### Calculated density, formation energy, lattice parameter a and density of states near the Fermi level of crystals of space group P-3m1 that contain carbon

Calculations with rVV10, carried out in the unnamed plane-wave code, yielded the density, formation energy, lattice parameter a and density of states near the Fermi level of the 6 crystals of space group P-3m1 that contain carbon shown in the table.

<table>
<tr><th>crystal</th><th>density (g/cm³)</th><th>formation energy (eV/atom)</th><th>a (Å)</th><th>DOS within 0.2 eV of the Fermi level (states/eV per atom)</th></tr>
<tr><td>Ti2CCl2</td><td>3.765</td><td>−1.5119</td><td>3.25</td><td>0.32</td></tr>
<tr><td>LiHgB2C2</td><td>6.463</td><td>−0.0309</td><td>2.78</td><td>0.24</td></tr>
<tr><td>Co2CCl2</td><td>4.785</td><td>−0.1342</td><td>3.15</td><td>0.53</td></tr>
<tr><td>Ga2CCl2</td><td>4.434</td><td>−0.2355</td><td>3.33</td><td>0.12</td></tr>
<tr><td>NaHgB2C2</td><td>6.329</td><td>0.1488</td><td>2.80</td><td>0.27</td></tr>
<tr><td>InHgB2C2</td><td>7.527</td><td>0.3968</td><td>2.83</td><td>0.33</td></tr>
</table>

A larger lattice parameter a is in general accompanied by a lower density. The tendency is not followed by Ga2CCl2 and Ti2CCl2. Although the lattice parameter a of Ga2CCl2 is larger (3.33 Å against 3.25 Å), its density is higher than that of Ti2CCl2 (4.434 g/cm³ against 3.765 g/cm³). With 3.33 Å, the lattice parameter a of Ga2CCl2 is the largest in the table. That of LiHgB2C2, 2.78 Å, is the smallest.

These results do not indicate whether every crystal listed can be made, and some of the crystals exist only on paper.